Change in volume per atom and distance to the site's neighbours for a set of point defects in crystals that contain selenium

We calculate the change in volume per atom and distance to the site's neighbours of 9 point defects in crystals that contain selenium. We use MACE-MPA-0+D3(BJ) and run the calculations in MACE. The table below shows the results.

```
crystal      crystal structure                                                               defect  change in volume (%)  mean distance to neighbours (Å)
GaIn3Se3S                 P3m1                                                             8.33% Cd                −0.140                           2.6312
HfSe2                CdI2 type  P-doped, −0.5% biaxial strain in the (0001) plane, cell of 27 atoms                −0.959                           2.5091
HfPt3Te4Se4               P3m1                                            P-doped, cell of 36 atoms                −2.144                           2.3584
W3MoSe6S2                 P3m1                                                             16.7% As                −0.703                           2.5730
Se                      P3_221                    3.7% Sb, +1.6% biaxial strain in the (0001) plane                 0.431                           2.7345
InSe                       R3m                                           As-doped, cell of 28 atoms                 0.270                           2.6120
Zn4SeS3                  P-43m                                           Ga-doped, cell of 32 atoms                −0.419                           2.3417
MgZn3Se2S2                P3m1                                           Cd-doped, cell of 32 atoms                 1.444                           2.5916
Ga2Tl2Se3S                P3m1                                                              8.33% P                −0.438                           2.3610
```

Ga-doped Zn4SeS3 shows the smallest distance to the site's neighbours, 2.3417 Å. Se with 3.7% Sb shows the largest, 2.7345 Å. The table shows a trend. The change in volume per atom is usually larger in crystals whose distance to the site's neighbours is larger.

Ga-doped Zn4SeS3 has a distance to the site's neighbours of 2.3417 Å and a change in volume per atom of −0.419 %. P-doped HfSe2 has a larger distance to the site's neighbours, 2.5091 Å. Its change in volume per atom, −0.959 %, is nonetheless smaller. This pair goes against the trend. GaIn3Se3S with 8.33% Cd and Cd-doped MgZn3Se2S2 give one more counterexample. Here GaIn3Se3S with 8.33% Cd has the larger distance to the site's neighbours: 2.6312 Å versus 2.5916 Å. But the change in volume per atom of GaIn3Se3S with 8.33% Cd is −0.140 %, and that value is smaller than the 1.444 % of Cd-doped MgZn3Se2S2.